The minimum optical phonon frequency, net spin moment per atom and maximum zone-centre phonon frequency without LO shift of crystals of three elements

Here we turn to 13 crystals of three elements. Their minimum optical phonon frequency, net spin moment per atom and maximum zone-centre phonon frequency without LO shift, as calculated with LDA in the unnamed code, are listed in the table that follows.

| crystal | structure | min. optical phonon at Γ (cm⁻¹) | net moment per atom (μB) | max. phonon at Γ, no LO shift (cm⁻¹) |
|---|---|---|---|---|
| MnPtGe | P6_3/mmc | 71 | 1.0 | 244.18 |
| FeCo2Pt | C2/m | 116 | 1.5 | 270.55 |
| MnNiS2 | R-3m | 98 | 0.8 | 298.63 |
| Mn2FeCo | Pmmm | 138 | 1.5 | 338.69 |
| V4Co7Ge6 | Im-3m | 20 | 0.3 | 352.08 |
| AlFe2Mo | Heusler | 210 | 0.2 | 360.66 |
| MnAlCo2 | Heusler | 253 | 1.0 | 365.88 |
| EuRu4P12 | Im-3 | 88 | 0.4 | 436.67 |
| MnRhP4 | P2/m | 191 | 0.0 | 470.64 |
| Zn3CuO4 | C2/m | 26 | 0.1 | 540.63 |
| MnZn6O8 | Fm-3m | 76 | 0.2 | 599.82 |
| CuRhF8 | Imm2 | 28 | 0.2 | 694.74 |
| Ba3VO5 | I4/mcm | −63 | 0.1 | 727.53 |

With 360.66 cm⁻¹ and 365.88 cm⁻¹, AlFe2Mo and MnAlCo2 hardly differ in maximum zone-centre phonon frequency without LO shift, and yet the net spin moment per atom of AlFe2Mo, 0.2 μB, is clearly distinct from that of MnAlCo2, 1.0 μB. In most cases, a crystal with a higher maximum zone-centre phonon frequency without LO shift has a smaller net spin moment per atom, though this should be read as a tendency rather than a strict rule.

CuRhF8 is one case that doesn't fit. Its maximum zone-centre phonon frequency without LO shift of 694.74 cm⁻¹ is higher than the 470.64 cm⁻¹ of MnRhP4. Its net spin moment per atom of 0.2 μB is larger than the 0.0 μB of MnRhP4. If we separate out the 4 crystals that contain cobalt, their mean net spin moment per atom comes to 1.1 μB, compared with 0.3 μB for the others. A negative phonon frequency in this table is the conventional way of writing an imaginary one, so its presence indicates that the structure, as given, is not stable.